Values of surface energy, band gap, ionisation energy and mean nearest-neighbour distance were computed with r2SCAN in VASP for 15 films with (11-20) faces. They are listed below.

| crystal | crystal structure | film | surface energy (J/m²) | band gap (eV) | ionisation energy (eV) | mean nearest-neighbour distance (Å) |
|---|---|---|---|---|---|---|
| MgBeSe2(11-20) | P3m1 | 9.7 Å | 0.3 | 3.609 | 6.1 | 2.2865 |
| HgSe(11-20) | wurtzite | 8.9 Å | 0.1 | 1.081 | 5.7 | 2.5844 |
| ZnSiO3(11-20) | R3m | 9.4 Å | −0.1 | 3.370 | 7.1 | 1.7416 |
| Al4SbAs2P(11-20) | P3m1 | 10.2 Å | 0.7 | 1.396 | 5.2 | 2.4252 |
| WSiC2(11-20) | R3m | 6.2 Å | 2.1 | 0.182 | 4.7 | 1.8738 |
| PdTeSe(11-20) | P3m1 | 3.9 Å | 0.4 | 0.684 | 4.8 | 2.5113 |
| Cd2HgS3(11-20) | P3m1 | 6.2 Å | 0.4 | 1.742 | 6.0 | 2.4924 |
| Rb2PdC2(11-20) | P-3m1 | 5.3 Å | 0.3 | 0.999 | 1.4 | 2.0741 |
| Al3Ga2Sb5(11-20) | R3m | 8.7 Å | 0.6 | 0.939 | 5.0 | 2.6539 |
| Cs2O(11-20) | R-3m | 10.3 Å | 0.2 | 1.093 | 2.2 | 2.7099 |
| MgPbSe2(11-20) | R-3m | 8.1 Å | 0.4 | 2.136 | 5.3 | 2.6371 |
| LaLuO3(11-20) | P3m1 | 5.6 Å | 1.3 | 2.962 | 4.1 | 2.1795 |
| GaInAsN(11-20) | P3m1 | 3.7 Å | 0.5 | 2.097 | 5.5 | 2.0306 |
| ZnS(11-20) | R3m | 7.6 Å | 0.5 | 3.153 | 6.4 | 2.2697 |
| In2AsP(11-20) | P3m1 | 8.4 Å | 0.6 | 1.612 | 5.5 | 2.5486 |

Crystals with a higher ionisation energy mostly also have a larger band gap. One exception is HgSe(11-20). Its ionisation energy is higher than that of LaLuO3(11-20) (5.7 eV against 4.1 eV), but its band gap, 1.081 eV, is smaller than that of LaLuO3(11-20), 2.962 eV. Although MgBeSe2(11-20) and Cd2HgS3(11-20) are close in ionisation energy, at 6.1 eV and 6.0 eV, their band gap values of 3.609 eV and 1.742 eV are clearly different. Of all crystals in the table, ZnSiO3(11-20) has the highest ionisation energy, at 7.1 eV. Rb2PdC2(11-20) has the lowest, at 1.4 eV.